# Change in volume per atom, substitution energy, distance to the site's neighbours and density of states near the Fermi level in point defects in crystals that contain sulfur

The change in volume per atom, substitution energy, distance to the site's neighbours and density of states near the Fermi level of 7 point defects in crystals that contain sulfur follow. They were calculated with the unnamed code, using r2SCAN.

| crystal | crystal structure | defect | change in volume (%) | substitution energy (eV) | mean distance to neighbours (Å) | DOS within 0.4 eV of the Fermi level (states/eV per atom) |
|---|---|---|---|---|---|---|
| Cu3SbS4 | I-42m | Ti-doped, cell of 32 atoms | -1.545 | -3.60 | 2.30 | 0.40 |
| Nb3S4 | P6_3/m | V-doped, cell of 28 atoms | -1.078 | 0.47 | 2.56 | 0.43 |
| Cu2GeS3 | Imm2 | Si-doped, cell of 30 atoms | -0.889 | -0.80 | 2.17 | 0.11 |
| Cu2PS4 | I-42m | As-doped, cell of 56 atoms | 0.031 | 0.98 | 2.20 | 0.70 |
| Re3SnTe4S4 | R3m | P-doped, cell of 48 atoms | 0.072 | 0.74 | 2.38 | 0.40 |
| TiS | NiAs type | Zr-doped, cell of 36 atoms | 1.277 | -0.04 | 2.55 | 0.61 |
| V5S4 | I4/m | Te-doped, cell of 27 atoms | 2.778 | 2.29 | 2.64 | 0.62 |

- There is a positive tendency. Where the substitution energy is higher, the density of states near the Fermi level is mostly higher too.
- Compare P-doped Re3SnTe4S4 and Zr-doped TiS. The substitution energy of P-doped Re3SnTe4S4 is higher: 0.74 eV against -0.04 eV. But its density of states near the Fermi level is lower: 0.40 states/eV per atom against 0.61 states/eV per atom.
- For the 3 crystals that contain copper, the substitution energy averages -1.14 eV. The remaining crystals average 0.86 eV.
- The substitution energy is highest for Te-doped V5S4, 2.29 eV, and lowest for Ti-doped Cu3SbS4, -3.60 eV.

Each defect is neutral. Its energy assumes atoms are exchanged with the pure elements.